Table of elastic constant C11 and lattice parameter a for crystals of space group P-6m2 that contain nitrogen

The table lists the elastic constant C11 and lattice parameter a of 6 crystals of space group P-6m2 that contain nitrogen, all calculated with LDA in SIESTA.

```
crystal  C11 (GPa)   a (Å)
BN             955  2.5043
HfWN2          630  2.9016
ZrMoN2         499  2.9711
B2PN           472  2.9169
ZnSiN2         256  3.1130
CdAgN          125  3.7953
```

CdAgN has the largest lattice parameter a in the table, 3.7953 Å, and BN has the smallest, at 2.5043 Å. The elastic constant C11 and the lattice parameter a tend to move in opposite directions: a higher elastic constant C11 usually comes with a smaller lattice parameter a. Compare ZrMoN2 with B2PN: a higher elastic constant C11 for ZrMoN2 (499 GPa against 472 GPa) comes with a larger lattice parameter a (2.9711 Å against 2.9169 Å).